The table lists elastic constant C11 and minimum optical phonon frequency for 10 crystals of three elements. All values were calculated with PET-OMAD-S in UPET.

```
crystal,C11 (GPa),min. optical phonon at Γ (cm⁻¹)
Lu3ZrTe4 (Pm-3m),146,-95.1
HfNb2N3 (P4/mmm),473,-91.8
LiMgSn (P6_3/mmc),66,29.7
Ta2Nb4C3 (P-3m1),371,36.0
Zn2TeSe (P-4m2),98,57.3
VAlO4 (I4_1/a),312,60.3
Mg2Pd3O8 (P6_3mc),267,76.1
InNiBi (half-Heusler),146,119.7
V3B3N8 (P-6),333,133.0
TiTaAl2 (I4/mmm),169,154.4
```

Sorting these crystals by minimum optical phonon frequency gives no clear order in elastic constant C11. Of these crystals, TiTaAl2 has the highest minimum optical phonon frequency, at 154.4 cm⁻¹. Lu3ZrTe4 has the lowest minimum optical phonon frequency, at −95.1 cm⁻¹.

The table lists imaginary frequencies as negative numbers. Where one appears, the structure is not stable in this form.